What follows is a table of mean nearest-neighbour distance and density for 11 crystals of three elements, computed with PBEsol in SIESTA. Unlike the other columns, the mean atomic mass follows from the formula alone.

```
crystal            mean atomic mass (u)  mean nearest-neighbour distance (Å)  density (g/cm³)
Na5LiF6 (C2/m)                    19.66                                 2.23             2.78
Li2TiAl (Heusler)                 22.18                                 2.67             2.52
ScAl3O6 (Cm)                      22.19                                 1.88             3.81
Mg2As2O7 (C2/m)                   28.22                                 1.78             3.88
HfSi3O8 (R3m)                     32.56                                 1.64             2.71
TiWO4 (P2/c)                      49.28                                 1.93             7.76
HfTi3Si4 (Pm)                     54.30                                 2.50             5.94
TiCdP2 (R3m)                      55.56                                 2.38             4.04
TaNb2C3 (Cmmm)                    67.13                                 2.22            10.10
Si4Ge3Sn3 (Imm2)                  68.64                                 2.50             4.51
In3AsP2 (Pmm2)                    80.22                                 2.58             4.97
```

- In general, a higher density comes with a higher mean atomic mass in this table.
- Compare TiWO4 with Si4Ge3Sn3: TiWO4 has the higher density, 7.76 g/cm³ against 4.51 g/cm³, while its mean atomic mass of 49.28 u is lower than the 68.64 u of Si4Ge3Sn3.
- More room per atom is the whole story here. Si4Ge3Sn3 has 25.25 Å³ per atom and TiWO4 only 10.54 Å³, so even with heavier atoms Si4Ge3Sn3 ends up less dense.
- Of all entries, TaNb2C3 shows the highest density, 10.10 g/cm³, and Li2TiAl the lowest, 2.52 g/cm³.